The table lists the maximum atomic spin moment and density of states near the Fermi level of 16 point defects in crystals that contain cobalt, calculated with r2SCAN in the unnamed plane-wave code.

| crystal | crystal structure | defect | max. spin moment of an atom (μB) | DOS within 0.4 eV of the Fermi level (states/eV per atom) |
|---|---|---|---|---|
| GaCo | CsCl type | Si-doped, cell of 32 atoms | 0.75 | 0.47 |
| Co3Mo | P6_3/mmc | 16.7% W | 0.83 | 0.69 |
| CoSi | CsCl type | 6.25% Zn | 0.92 | 0.54 |
| Co9Ge4B2 | I-42m | B interstitial, cell of 31 atoms | 1.08 | 0.43 |
| TaAlCo2 | Heusler | V-doped, cell of 32 atoms | 1.17 | 0.23 |
| HfCo2Sn | Heusler | Ni-doped, cell of 32 atoms | 1.32 | 0.18 |
| TiCo | CsCl type | Rh-doped, cell of 32 atoms | 1.42 | 0.66 |
| TaCo2 | cubic Laves | Hf-doped, cell of 24 atoms | 1.49 | 0.99 |
| Co2B | I4/mcm | Ni-doped, cell of 24 atoms | 1.51 | 0.67 |
| Co3CuN | Pm-3m | Cu vacancy, cell of 34 atoms | 1.69 | 0.49 |
| Co | fcc | close pair of Pb dopants, cell of 27 atoms | 2.00 | 0.81 |
| FeCo | CsCl type | 12.5% Sc | 2.96 | 0.41 |
| MnGaCo2 | Heusler | Si-doped, cell of 32 atoms | 3.16 | 0.69 |
| Fe9CoPt2 | P2/m | Fe vacancy (site 6 of 6), cell of 23 atoms | 3.19 | 0.53 |
| MnCo2Ge | Heusler | Re-doped, cell of 32 atoms | 3.33 | 0.35 |
| MnCo2Sn | Heusler | Rh-doped, cell of 32 atoms | 3.51 | 0.54 |

At the extremes of density of states near the Fermi level stand Hf-doped TaCo2 with 0.99 states/eV per atom and Ni-doped HfCo2Sn with 0.18 states/eV per atom. No clear link between density of states near the Fermi level and maximum atomic spin moment appears in these values.